# Calculated Fermi velocity and density of states near the Fermi level of crystals that contain phosphorus

Listed here are 16 crystals that contain phosphorus with their Fermi velocity and density of states near the Fermi level, calculated with r2SCAN+rVV10 in VASP. Mean atomic masses are taken from the formulas, not from the calculations.

```
crystal  structure  mean Fermi velocity (×10⁵ m/s)  mean atomic mass (u)  DOS within 0.2 eV of the Fermi level (states/eV per atom)
B2PN         P-3m1                           10.27                    17                                                       0.27
PdP2        I4/mmm                            5.76                    56                                                       0.54
FeCoPCl       Pmm2                            2.45                    45                                                       0.62
MoP        WC type                            6.47                    63                                                       0.37
BP         WC type                           16.27                    21                                                       0.27
BSbAsP         R3m                           13.54                    60                                                       0.22
Ga2PN        P-3m1                            9.44                    46                                                       0.31
SnP      rock salt                           13.98                    75                                                       0.31
TaRuP2        Pmm2                            4.15                    86                                                       0.47
In2PN        P-3m1                            7.41                    69                                                       0.34
InBAsP         R3m                            7.75                    58                                                       0.24
TaP      NiAs type                            3.96                   106                                                       0.35
WP2         I4/mmm                            7.37                    82                                                       0.51
NbP      rock salt                            7.19                    62                                                       0.71
AlSbAsP        R3m                           10.00                    64                                                       0.32
FeCoPI        Pmm2                            3.20                    68                                                       0.52
```

The density of states near the Fermi level ranges from 0.22 states/eV per atom for BSbAsP to 0.71 states/eV per atom for NbP. In general, a higher density of states near the Fermi level goes with a lower Fermi velocity, with some exceptions. NbP and TaP go against this tendency. The density of states near the Fermi level of NbP is higher (0.71 states/eV per atom against 0.35 states/eV per atom), yet its Fermi velocity is higher (7.19 ×10⁵ m/s against 3.96 ×10⁵ m/s). For the 4 crystals that contain boron, the mean density of states near the Fermi level is 0.25 states/eV per atom, against 0.45 states/eV per atom for the rest. These calculations do not show whether all of these crystals can be made. Some exist only on paper.